# Films with (11-20) faces: ionisation energy, electron affinity and band gap

This table contains calculated values of ionisation energy, electron affinity and band gap for 8 films with (11-20) faces. The calculations used r2SCAN and were carried out in VASP 6.6.1. The crystal structures were relaxed beforehand with PBEsol.

```
crystal	crystal structure	film	ionisation energy (eV)	electron affinity (eV)	band gap (eV)
SrCd2SbP(11-20)	–	9 Å, P at the surface	3.8	2.85	0.9
CaAlAs(11-20)	P3m1	5.9 Å	4.0	3.57	0.4
TiSiC2(11-20)	P3m1	8.1 Å	4.4	3.24	1.2
GaInSbN(11-20)	P3m1	7.8 Å	4.7	4.42	0.3
TaGe2Sb(11-20)	R3m	3.7 Å	5.0	4.39	0.6
In3SbAs2(11-20)	P3m1	8.8 Å	5.0	3.92	1.1
Si3Ge(11-20)	P3m1	7.7 Å, H-capped	5.0	3.07	1.9
NaBiS2(11-20)	R-3m	4.0 Å	5.1	2.39	2.7
```

On the whole, electron affinity decreases as band gap increases. Entries with a larger band gap mostly show a smaller electron affinity. Compare TiSiC2(11-20) (band gap 1.2 eV, electron affinity 3.24 eV) with SrCd2SbP(11-20) (band gap 0.9 eV, electron affinity 2.85 eV). Here the crystal with the larger band gap has the larger electron affinity.